### Calculated maximum shift of a host atom, density of states near the Fermi level, maximum atomic spin moment and outward shift of the neighbours of point defects in crystals that contain cobalt

The table below lists the maximum shift of a host atom, density of states near the Fermi level, maximum atomic spin moment and outward shift of the neighbours of 9 point defects in crystals that contain cobalt. All values were calculated with PBEsol in the unnamed code.

| crystal | crystal structure | defect | max. shift of a host atom (Å) | DOS within 0.4 eV of the Fermi level (states/eV per atom) | max. spin moment of an atom (μB) | mean outward shift of neighbours (Å) |
|---|---|---|---|---|---|---|
| FeCo2Ni | P3m1 | Co vacancy (next to 9 Co and 3 Fe), cell of 35 atoms | 0.045 | 1.097 | 2.354 | -0.021 |
| Fe6Co3Ni2Pd | Cmmm | Pd-on-Fe antisite (next to 4 Co, 4 Fe, 2 Ni and 2 Pd), cell of 24 atoms | 0.082 | 1.015 | 2.706 | 0.030 |
| LiCo2 | P6_3/mmc | Li-on-Co antisite (site 1 of 2), cell of 36 atoms | 0.068 | 0.971 | 1.644 | 0.051 |
| FeCo | CsCl type | Co-on-Fe antisite, cell of 32 atoms | 0.029 | 0.769 | 2.745 | 0.019 |
| Fe4Co3Rh | P4/mmm | Rh vacancy, cell of 31 atoms | 0.156 | 0.734 | 2.846 | -0.156 |
| Co3S4 | Fd-3m | Co-on-S antisite, cell of 28 atoms | 0.083 | 0.721 | 1.791 | 0.071 |
| NbAlCo2 | Heusler | Co-on-Nb antisite, cell of 32 atoms | 0.045 | 0.643 | 1.448 | -0.023 |
| MnCoB2 | I-4m2 | Co-on-Mn antisite, cell of 32 atoms | 0.018 | 0.603 | 1.598 | 0.002 |
| Ga3Co2Ir | P4/mmm | Ir vacancy, cell of 23 atoms | 0.070 | 0.505 | 0.400 | -0.034 |

In most cases, a larger maximum atomic spin moment goes together with a higher density of states near the Fermi level. The Rh vacancy in Fe4Co3Rh is an exception to this trend: its maximum atomic spin moment is larger than that of the Co vacancy in FeCo2Ni (2.846 μB against 2.354 μB), yet its density of states near the Fermi level is lower (0.734 states/eV per atom against 1.097 states/eV per atom). The largest maximum atomic spin moment in the table belongs to the Rh vacancy in Fe4Co3Rh, with 2.846 μB, and the smallest maximum atomic spin moment to the Ir vacancy in Ga3Co2Ir, with 0.400 μB.